# Results for crystals of space group P-62m: Young's modulus, elastic constant C33 and formation energy

The table lists the Young's modulus, elastic constant C33 and formation energy of 6 crystals of space group P-62m, calculated with r2SCAN in the unnamed plane-wave code.

| crystal | Young's modulus (GPa) | C33 (GPa) | formation energy (eV/atom) |
|---|---|---|---|
| ThCs2F6 | 48.28 | 117 | -3.870 |
| ThK2F6 | 57.44 | 136 | -3.895 |
| ThNa2F6 | 66.38 | 159 | -3.836 |
| TaC | 189.49 | 583 | -0.231 |
| Ta2WN3 | 390.17 | 642 | -0.998 |
| Ta2VN3 | 478.76 | 700 | -1.307 |

On the whole, a higher Young's modulus goes with a higher formation energy. Ta2VN3 and TaC go against this tendency: Ta2VN3 has the higher Young's modulus of the two (478.76 GPa against 189.49 GPa), yet its formation energy, -1.307 eV/atom, is lower than that of TaC, -0.231 eV/atom. Averaged over the 3 crystals that contain tantalum, the formation energy is -0.845 eV/atom. Over the remaining crystals it is -3.867 eV/atom. Of the crystals in the table, TaC has the highest formation energy, -0.231 eV/atom, and ThK2F6 the lowest formation energy, -3.895 eV/atom.